The table lists the minimum direct gaps of 6 crystals of space group P-3m1, which we calculate with WC in ABINIT 10.8.3. These calculations start from structures that we relax beforehand with PBEsol. We take the mean atomic mass from the formula, not from the calculations.

| crystal | mean atomic mass (u) | minimum direct gap (eV) |
|---|---|---|
| GaInCu2O4 | 47.0 | 0.9 |
| CaZn2P2 | 46.6 | 1.0 |
| ScGaCu2O4 | 38.2 | 1.5 |
| Zr2SN2 | 48.5 | 1.6 |
| AlGaCu2O4 | 36.0 | 2.1 |
| MgAl2C2 | 20.5 | 2.9 |

Of all entries, MgAl2C2 shows the largest minimum direct gap (2.9 eV) and GaInCu2O4 the smallest minimum direct gap (0.9 eV). Sorting the rows by mean atomic mass shows that the minimum direct gap mostly drops along the way, so a higher mean atomic mass tends to mean a smaller minimum direct gap. Zr2SN2 and CaZn2P2 go against this tendency: Zr2SN2 has the higher mean atomic mass (48.5 u against 46.6 u), yet its minimum direct gap is larger, 1.6 eV against 1.0 eV.